Crystals of space group Cmcm that contain fluorine: band gap and mean nearest-neighbour distance

Below are calculated values of band gap and mean nearest-neighbour distance for 6 crystals of space group Cmcm that contain fluorine. The calculations used r2SCAN in the unnamed code. The column of mean atomic mass comes from the formula, not from the calculations.

```
crystal,band gap (eV),mean nearest-neighbour distance (Å),mean atomic mass (u)
NaBF4,9.113,1.5479,18.3
NaMgF3,7.914,2.0430,20.9
LiCu2F5,0.757,1.8975,28.6
RbBF4,8.436,1.6404,28.7
AgBF4,3.675,1.5835,32.4
BaAsF,0.000,2.5987,77.1
```

The mean nearest-neighbour distance is largest for BaAsF, with 2.5987 Å. It is smallest for NaBF4, with 1.5479 Å. In this table, the band gap tends to be smaller where the mean nearest-neighbour distance is larger. NaMgF3 has a larger mean nearest-neighbour distance than LiCu2F5, at 2.0430 Å against 1.8975 Å. Yet its band gap is larger, at 7.914 eV against 0.757 eV.